# A table of crystals that contain arsenic: elastic constant C11 and longitudinal speed of sound

The table brings together 8 crystals that contain arsenic and their elastic constant C11 and longitudinal speed of sound, every figure the result of a calculation with PET-OMAD-S, run in UPET.

| crystal | C11 (GPa) | longitudinal speed of sound (km/s) |
|---|---|---|
| AlIn4Sb4As (R-3m) | 81.5 | 3.4 |
| AlGa2In2As5 (R3m) | 104.5 | 4.4 |
| Ga3As2P (I-4m2) | 128.7 | 4.9 |
| GaIn4As5 (I-4m2) | 93.1 | 4.0 |
| HfAs (rock salt) | 319.5 | 4.3 |
| Ga5Sb4As (R3m) | 92.1 | 4.0 |
| Al2BAs3 (P3m1) | 134.2 | 5.8 |
| AlGa2As3 (P3m1) | 121.8 | 4.9 |

A higher elastic constant C11 tends to go with a higher longitudinal speed of sound in this table. One pair that breaks the pattern is HfAs and AlGa2As3. Although HfAs has a higher elastic constant C11 (319.5 GPa, compared with 121.8 GPa for AlGa2As3), its longitudinal speed of sound is lower (4.3 km/s, compared with 4.9 km/s). The 5 crystals that contain gallium have a mean elastic constant C11 of 108.0 GPa, against 178.4 GPa for the rest.